Using SevenNet 0.13.0, we computed the maximum zone-centre phonon frequency without LO shift, volume per atom and formation energy of 10 crystals that contain tin at the SevenNet-l3i5 level. The results are listed in the table.

| crystal | structure | max. phonon at Γ, no LO shift (cm⁻¹) | volume per atom (Å³) | formation energy (eV/atom) |
|---|---|---|---|---|
| ZrGe2SnO6 | Amm2 | 786 | 14.36 | -1.69 |
| TiSnPb2O6 | R3m | 736 | 13.53 | -1.83 |
| Ca2SnPbO6 | P4/mmm | 713 | 14.38 | -1.75 |
| SnPbBi2O6 | P4/mmm | 610 | 15.17 | -0.75 |
| CaSnBi2O6 | R-3 | 586 | 15.58 | -1.72 |
| TiSn3S8 | R-3m | 299 | 23.51 | -0.59 |
| Cs2SnI3Cl3 | R3m | 266 | 42.56 | -1.29 |
| CdSnSb2 | R3m | 174 | 36.35 | -0.02 |
| Cu5Ag7Sn3Sb | Pmm2 | 163 | 17.64 | 0.05 |
| SnPb4Se5 | I4/mmm | 134 | 29.67 | -0.54 |

For the majority of entries, a crystal whose formation energy is higher than that of another has a lower maximum zone-centre phonon frequency without LO shift. This trend is not without exceptions. ZrGe2SnO6 has a higher formation energy than Ca2SnPbO6 (-1.69 eV/atom against -1.75 eV/atom), yet its maximum zone-centre phonon frequency without LO shift is higher (786 cm⁻¹ against 713 cm⁻¹). Averaged over the 5 crystals that contain oxygen, the formation energy is -1.55 eV/atom, against -0.48 eV/atom for the others. Of all entries, the formation energy is highest for Cu5Ag7Sn3Sb, at 0.05 eV/atom, and lowest for TiSnPb2O6, at -1.83 eV/atom.